Listed below are 6 crystals of space group R3 that contain oxygen together with their effective hole mass, band gap and effective electron mass, as obtained from calculations with r2SCAN in VASP. The underlying structures are those obtained from an earlier relaxation with PBEsol.

| crystal | hole mass (mₑ) | band gap (eV) | electron mass (mₑ) |
|---|---|---|---|
| CaZn5O6 | 0.8 | 1.67 | 0.24 |
| LaAlGa2O6 | 1.9 | 3.75 | 0.34 |
| LaAl2BiO6 | 2.0 | 3.68 | 0.37 |
| HfZnGeSnO6 | 2.4 | 2.29 | 0.62 |
| Hf2ZnGeO6 | 2.1 | 2.61 | 0.71 |
| Li4TaNbVBiO12 | 2.1 | 1.96 | 1.70 |

The largest band gap in the table belongs to LaAlGa2O6 (3.75 eV), whereas the smallest band gap is found for CaZn5O6 (1.67 eV). No clear relation between band gap and effective electron mass can be seen in this table. Separating out the 3 crystals that contain zinc gives a mean band gap of 2.19 eV for this subset and 3.13 eV for the others.